### Results for gallium-doped crystals: change in volume per atom and distance to the site's neighbours

This table contains 14 gallium-doped crystals together with their change in volume per atom and distance to the site's neighbours. None of the values were taken from elsewhere, since I calculated all of them with PET-OMat-S in UPET.

<table>
<tr><th>crystal</th><th>crystal structure</th><th>defect</th><th>change in volume (%)</th><th>mean distance to neighbours (Å)</th></tr>
<tr><td>InPd3</td><td>I4/mmm</td><td>Ga-doped, cell of 32 atoms</td><td>-0.985</td><td>2.8079</td></tr>
<tr><td>Cd4Se3S</td><td>P-43m</td><td>Ga-doped, cell of 32 atoms</td><td>-0.886</td><td>2.4621</td></tr>
<tr><td>HfN</td><td>rock salt</td><td>Ga-doped, cell of 32 atoms</td><td>-0.553</td><td>2.1839</td></tr>
<tr><td>Al2Pt</td><td>antifluorite</td><td>Ga-doped, cell of 24 atoms</td><td>0.011</td><td>2.6000</td></tr>
<tr><td>Mg2Ge</td><td>antifluorite</td><td>Ga-doped, cell of 24 atoms</td><td>0.163</td><td>2.7683</td></tr>
<tr><td>Si9Sn5</td><td>R3m</td><td>Ga-doped, cell of 42 atoms</td><td>0.343</td><td>2.5498</td></tr>
<tr><td>Si</td><td>I-43m</td><td>Ga-doped, cell of 46 atoms</td><td>0.484</td><td>2.4207</td></tr>
<tr><td>NiSi2</td><td>fluorite</td><td>Ga-doped, cell of 24 atoms</td><td>0.526</td><td>2.4076</td></tr>
<tr><td>Ti2Pt2SiGe</td><td>Pmn2_1</td><td>Ga-doped, cell of 24 atoms</td><td>0.747</td><td>2.6494</td></tr>
<tr><td>Si11Ge</td><td>Cm</td><td>Ga-doped, cell of 36 atoms</td><td>0.751</td><td>2.4009</td></tr>
<tr><td>CaGe2O5</td><td>Pbam</td><td>Ga-doped, cell of 32 atoms</td><td>1.006</td><td>1.9491</td></tr>
<tr><td>GeO2</td><td>I4_1/amd</td><td>Ga-doped, cell of 30 atoms</td><td>1.101</td><td>1.9736</td></tr>
<tr><td>SiC</td><td>zinc blende</td><td>Ga-doped, cell of 32 atoms</td><td>1.453</td><td>2.0199</td></tr>
<tr><td>MnB2</td><td>P6/mmm</td><td>Ga-doped, cell of 24 atoms</td><td>6.772</td><td>1.9719</td></tr>
</table>

At the top of the range for change in volume per atom is Ga-doped MnB2 with 6.772 %, and at the bottom is Ga-doped InPd3 with -0.985 %. In general I found that a larger change in volume per atom goes together with a smaller distance to the site's neighbours, but not in every case. An example that breaks the pattern is Ga-doped Ti2Pt2SiGe compared with Ga-doped HfN. Its change in volume per atom (0.747 %) is larger than that of Ga-doped HfN (-0.553 %), and still its distance to the site's neighbours (2.6494 Å) is larger than the 2.1839 Å of Ga-doped HfN.